Computed density, formation energy and volume per atom of crystals that contain bismuth

Listed: 11 crystals that contain bismuth, with their density, formation energy and volume per atom from r2SCAN calculations in GPAW 26.7.0. Unlike the other columns, the mean atomic mass is not a result of the calculations but of the formula.

```json
[
  {"crystal": "InAuBi", "structure": "P4/nmm", "density (g/cm³)": 10.899, "formation energy (eV/atom)": -0.125, "volume per atom (Å³)": 26.446, "mean atomic mass (u)": 174},
  {"crystal": "TaNb3Bi2As2", "structure": "Pmm2", "density (g/cm³)": 10.509, "formation energy (eV/atom)": -0.165, "volume per atom (Å³)": 20.293, "mean atomic mass (u)": 128},
  {"crystal": "ScPb2BiO6", "structure": "Amm2", "density (g/cm³)": 8.724, "formation energy (eV/atom)": -1.750, "volume per atom (Å³)": 14.548, "mean atomic mass (u)": 76},
  {"crystal": "Si3Bi5", "structure": "Pm-3m", "density (g/cm³)": 8.433, "formation energy (eV/atom)": 0.487, "volume per atom (Å³)": 27.793, "mean atomic mass (u)": 141},
  {"crystal": "BiTe", "structure": "rock salt", "density (g/cm³)": 8.284, "formation energy (eV/atom)": -0.050, "volume per atom (Å³)": 33.735, "mean atomic mass (u)": 168},
  {"crystal": "LiBi", "structure": "NiAs type", "density (g/cm³)": 7.663, "formation energy (eV/atom)": -0.193, "volume per atom (Å³)": 23.393, "mean atomic mass (u)": 108},
  {"crystal": "Cd4Bi6ICl", "structure": "C2", "density (g/cm³)": 7.204, "formation energy (eV/atom)": -0.231, "volume per atom (Å³)": 35.842, "mean atomic mass (u)": 155},
  {"crystal": "Ca2TaBiO6", "structure": "C2/m", "density (g/cm³)": 6.737, "formation energy (eV/atom)": -2.721, "volume per atom (Å³)": 13.953, "mean atomic mass (u)": 57},
  {"crystal": "Ge2BiSb3Te8", "structure": "Pm", "density (g/cm³)": 6.554, "formation energy (eV/atom)": 0.029, "volume per atom (Å³)": 31.497, "mean atomic mass (u)": 124},
  {"crystal": "CuBiS2", "structure": "I-42d", "density (g/cm³)": 5.742, "formation energy (eV/atom)": -0.247, "volume per atom (Å³)": 24.337, "mean atomic mass (u)": 84},
  {"crystal": "KZnBi", "structure": "P4/nmm", "density (g/cm³)": 5.690, "formation energy (eV/atom)": -0.353, "volume per atom (Å³)": 30.490, "mean atomic mass (u)": 104}
]
```

Crystals with a larger volume per atom mostly have a higher mean atomic mass as well. An exception: the volume per atom of Ge2BiSb3Te8 is larger than that of InAuBi (31.497 Å³ against 26.446 Å³), but its mean atomic mass is lower (124 u against 174 u). Volume per atom: maximum 35.842 Å³ (Cd4Bi6ICl), minimum 13.953 Å³ (Ca2TaBiO6).